# Elastic constant C44, bulk modulus and elastic constant C13 of crystals that contain copper

We calculate the elastic constant C44, bulk modulus and elastic constant C13 of 10 crystals that contain copper with PET-OMAD-S, running UPET, and collect the results in this table. The mean atomic mass does not come from the calculations. It follows directly from the formula.

\begin{tabular}{lrrrrr}
\hline
crystal & structure & mean atomic mass (u) & C44 (GPa) & bulk modulus (GPa) & C13 (GPa) \\
\hline
TiCuRuW & P4mm & 99 & 116.34 & 210.91 & 168.5 \\
CuRu & WC type & 82 & 73.16 & 226.35 & 134.0 \\
Cu2Sb & P4/nmm & 83 & 35.04 & 98.27 & 81.3 \\
Cu3PS4 & I-42m & 44 & 49.24 & 93.13 & 79.8 \\
AlCuS2 & I-42d & 39 & 46.32 & 87.40 & 74.7 \\
KYCu10 & P6/mmm & 64 & 45.21 & 97.95 & 72.0 \\
CuAuSn2 & R3 & 124 & 30.65 & 85.20 & 61.9 \\
InCuTeS & R3m & 85 & 14.93 & 56.17 & 39.7 \\
SrCuP & P6\_3/mmc & 61 & 41.89 & 67.52 & 34.9 \\
Cs2CuAsBr6 & P4/mmm & 88 & 13.84 & 29.25 & 17.6 \\
\hline
\end{tabular}

At 226.35 GPa, the bulk modulus of CuRu is the highest in the table. Cs2CuAsBr6 sits at the other end with 29.25 GPa. Crystals with a higher bulk modulus mostly have a higher elastic constant C13 as well. CuRu breaks the pattern relative to TiCuRuW. Its bulk modulus is higher (226.35 GPa against 210.91 GPa), while its elastic constant C13 is lower (134.0 GPa against 168.5 GPa).